Below are 13 crystals of space group Pmmm with their density of states near the Fermi level, density and formation energy. The values were calculated with PBE, using CP2K 2026.2.

| crystal | DOS within 0.2 eV of the Fermi level (states/eV per atom) | density (g/cm³) | formation energy (eV/atom) |
|---|---|---|---|
| TaNb3P4 | 0.722 | 7.431 | −0.6073 |
| Zr2TiNbSi4 | 0.529 | 5.403 | −0.4799 |
| HfTiSiGe | 0.542 | 7.950 | −0.4550 |
| ZrNbSi2 | 0.565 | 5.865 | −0.4328 |
| Lu2CoIrC2 | 0.538 | 11.527 | −0.4313 |
| Ti3VSi2Ge2 | 0.675 | 5.435 | −0.4044 |
| Zr2TaNbSi4 | 0.522 | 6.932 | −0.4016 |
| Al2GaInNi4 | 0.455 | 7.462 | −0.3925 |
| HfTi2MoSi4 | 0.594 | 6.535 | −0.3819 |
| Hf2TaNbSi4 | 0.507 | 9.256 | −0.3742 |
| Ta2NbVSi4 | 0.515 | 8.457 | −0.2678 |
| Ta3Si5 | 0.377 | 9.174 | −0.2170 |
| NaLaSi4 | 0.505 | 3.510 | −0.1962 |

The density of states near the Fermi level is highest for TaNb3P4 (0.722 states/eV per atom) and lowest for Ta3Si5 (0.377 states/eV per atom). On the whole, the formation energy is lower where the density of states near the Fermi level is higher. Not every pair follows the tendency. Ti3VSi2Ge2 has a higher density of states near the Fermi level than Zr2TiNbSi4 (0.675 states/eV per atom against 0.529 states/eV per atom), yet its formation energy of −0.4044 eV/atom is higher than the −0.4799 eV/atom of Zr2TiNbSi4. PBE usually gives volumes slightly larger than measured, and so densities slightly too low.